**Crystals of space group P-6m2 that contain nitrogen: lattice parameter a and minimum optical phonon frequency**

The calculations used PBE as implemented in CP2K. They were carried out for 9 crystals of space group P-6m2 that contain nitrogen. The table gives the resulting lattice parameter a and minimum optical phonon frequency. The mean atomic mass was taken from the formula. The calculations do not affect it.

\begin{tabular}{lrrr}
\hline
crystal & mean atomic mass (u) & a (Å) & min. optical phonon at Γ (cm⁻¹) \\
\hline
TiMoN2 & 43.0 & 2.87 & 234 \\
ZnSiN2 & 30.4 & 3.35 & -479 \\
ZrGeN2 & 48.0 & 3.21 & -273 \\
HfVN2 & 64.4 & 2.96 & 140 \\
TaMoN2 & 76.2 & 2.91 & 150 \\
Ti2BrN & 47.4 & 3.12 & 143 \\
ZrMoN2 & 53.8 & 2.97 & 124 \\
YNbSN2 & 48.4 & 3.69 & 69 \\
SrTiN2 & 40.9 & 3.99 & -619 \\
\hline
\end{tabular}

The highest minimum optical phonon frequency in the table belongs to TiMoN2, with 234 cm⁻¹. The lowest belongs to SrTiN2, with −619 cm⁻¹. The table shows a tendency. A larger lattice parameter a usually comes with a lower minimum optical phonon frequency.

Ti2BrN and HfVN2 go against this tendency. Ti2BrN has the larger lattice parameter a, 3.12 Å against 2.96 Å. Yet its minimum optical phonon frequency is higher, 143 cm⁻¹ against 140 cm⁻¹. The mean minimum optical phonon frequency is 169 cm⁻¹ for the 3 crystals that contain molybdenum. For the rest it is −170 cm⁻¹. Negative entries in the phonon table stand for imaginary frequencies. An imaginary frequency means that the structure is not stable in this form.